## Density and volume per atom of crystals of space group Pm

The table below lists the density and volume per atom of 10 crystals of space group Pm, as calculated with PET-OMAD-S in UPET. The mean atomic mass listed here is derived from the formula, not computed by the workflow.

\begin{tabular}{lrrr}
\hline
crystal & density (g/cm³) & volume per atom (Å³) & mean atomic mass (u) \\
\hline
Si5GeN8 & 3.575 & 10.786 & 23.2 \\
ZrHfTi2O8 & 3.698 & 18.462 & 41.1 \\
SrCa3Br2N2 & 3.947 & 20.808 & 49.5 \\
TiV4RuW2O20 & 4.011 & 15.383 & 37.2 \\
MgScGaSnN4 & 4.880 & 13.344 & 39.2 \\
In4Sb2AsP & 5.494 & 30.555 & 101.1 \\
Zn2Cd2Te3S & 5.587 & 28.625 & 96.3 \\
GaIn3As3N & 5.843 & 23.197 & 81.6 \\
Si5Ge4Pb3C4 & 6.537 & 17.474 & 68.8 \\
Ni3PtSi4 & 7.951 & 12.623 & 60.4 \\
\hline
\end{tabular}

Among all entries, Ni3PtSi4 shows the highest density and Si5GeN8 the lowest density, with values of 7.951 g/cm³ and 3.575 g/cm³ respectively. The two properties tend to move together: where the density is higher, the mean atomic mass is usually higher too. One exception is Ni3PtSi4 compared with In4Sb2AsP. Although the density of Ni3PtSi4 is higher, at 7.951 g/cm³ against 5.494 g/cm³, its mean atomic mass of 60.4 u is lower than the 101.1 u of In4Sb2AsP. The lower density of In4Sb2AsP compared with Ni3PtSi4 comes from the space its atoms occupy rather than from their mass. Its volume per atom is 30.555 Å³, compared with 12.623 Å³ for Ni3PtSi4, and this outweighs the heavier atoms. The comparison of TiV4RuW2O20 with ZrHfTi2O8 gives another exception. Although the density of TiV4RuW2O20 is higher at 4.011 g/cm³, against 3.698 g/cm³ for ZrHfTi2O8, its mean atomic mass of 37.2 u is lower than the 41.1 u found for ZrHfTi2O8. With a volume per atom of 18.462 Å³ against 15.383 Å³, the atoms of ZrHfTi2O8 take up more room than those of TiV4RuW2O20. As density is the mean atomic mass divided by this volume, it is this difference that makes ZrHfTi2O8 the less dense crystal despite its heavier atoms. A mean density of 6.021 g/cm³ is found for the 3 crystals that contain silicon, and one of 4.780 g/cm³ for the remaining crystals.